# Debye temperature and Young's modulus of crystals that contain antimony: calculated values

I ran PET-OMAD-S calculations in UPET 0.3.1 for 15 crystals that contain antimony, and the table gives their Debye temperature and Young's modulus.

```
crystal          structure  elastic Debye temperature (K)  Young's modulus (GPa)
Na3Li3Sb2            P-6m2                          236.1                     31
In2SbAs               Pmm2                          201.0                     54
In5Sb3As2             Imm2                          206.2                     57
Al3Ga3InSb7             Cm                          243.1                     66
AlSb           zinc blende                          282.5                     73
LaAgSb2             P4/nmm                          214.6                     75
Al3In2Sb2P3             Cm                          301.8                     78
Rh2SbSe8               P-1                          255.0                     79
Al7InSb2As2P4           Cm                          350.6                     85
Sr2CaSbN            P4/mmm                          339.9                    101
LiZr4CuSb6           I-42m                          283.0                    109
RhSb3                 Im-3                          289.5                    129
VRh12Sb3             Im-3m                          407.0                    273
K2TaSbO6             Fm-3m                          605.8                    282
GaMo6Sb               Pm-3                          462.3                    316
```

In this set, GaMo6Sb has the highest Young's modulus and Na3Li3Sb2 the lowest Young's modulus, with values of 316 GPa and 31 GPa. Where the Debye temperature is higher, the Young's modulus is mostly higher too. Al7InSb2As2P4 does not follow this: its Debye temperature is higher than that of RhSb3 (350.6 K against 289.5 K), yet its Young's modulus is lower (85 GPa against 129 GPa).